The table lists degree of spin polarisation near the Fermi level and net spin moment per atom for 7 crystals that contain selenium, calculated with PBE in CP2K. The crystal structures were relaxed beforehand with rVV10.

<table>
<tr><th>crystal</th><th>structure</th><th>degree of spin polarisation (%)</th><th>net moment per atom (μB)</th></tr>
<tr><td>Ti2MnSe2S4</td><td>P3m1</td><td>7</td><td>0.33</td></tr>
<tr><td>ReMoSe3S</td><td>P3m1</td><td>15</td><td>0.08</td></tr>
<tr><td>VSe2</td><td>P-3m1</td><td>36</td><td>0.31</td></tr>
<tr><td>ReTeSe</td><td>P-3m1</td><td>43</td><td>0.26</td></tr>
<tr><td>Ti2VSe2S4</td><td>P3m1</td><td>49</td><td>0.12</td></tr>
<tr><td>ReWTe2Se2</td><td>P3m1</td><td>54</td><td>0.14</td></tr>
<tr><td>CrSe2</td><td>P-3m1</td><td>62</td><td>0.75</td></tr>
</table>

The highest degree of spin polarisation near the Fermi level is found for CrSe2 and the lowest degree of spin polarisation near the Fermi level for Ti2MnSe2S4, at 62 % and 7 %. The net spin moment per atom varies without clear regard to the degree of spin polarisation near the Fermi level.